## Computed change in volume per atom and distance to the site's neighbours of point defects in crystals that contain cadmium

For 11 point defects in crystals that contain cadmium, the change in volume per atom and distance to the site's neighbours were calculated with PBEsol using the unnamed plane-wave code, and the results are collected in the table.

```
crystal     crystal structure                                                              defect  change in volume (%)  mean distance to neighbours (Å)
GaCdSbSe                  R3m                                                            14.3% Ag                 −1.10                             2.63
CdSe                 wurtzite                                                            12.5% Ti                 −0.69                             2.53
ZnCdO2                  P-4m2                                          Al-doped, cell of 32 atoms                 −0.67                             1.80
BeCdGe2As4                I-4                                          Ga-doped, cell of 40 atoms                 −0.15                             2.46
Cd10Se9S                   Cm                                          As-doped, cell of 40 atoms                 −0.13                             2.58
Mg2CdHgTe4               P3m1                                          Ga-doped, cell of 32 atoms                 −0.12                             2.73
Cd2SO                    Cmmm  P-doped, +0.5% biaxial strain in the (110) plane, cell of 32 atoms                  0.05                             2.53
Cd5SeS4                   R3m                                          As-doped, cell of 30 atoms                  0.64                             2.56
MgCdSeS                  Pmm2                                          Te-doped, cell of 32 atoms                  1.39                             2.74
CdS                  wurtzite                                           I-doped, cell of 48 atoms                  2.35                             2.96
Cd3Hg2S5                  R3m                                                              20% Bi                  7.15                             2.90
```

A larger distance to the site's neighbours tended to go with a larger change in volume per atom in this set. Against this tendency, GaCdSbSe with 14.3% Ag had a larger distance to the site's neighbours than P-doped Cd2SO (2.63 Å against 2.53 Å) but a change in volume per atom that was smaller (−1.10 % against 0.05 %). I-doped CdS gave the largest distance to the site's neighbours of all the crystals listed (2.96 Å), and Al-doped ZnCdO2 gave the smallest distance to the site's neighbours (1.80 Å).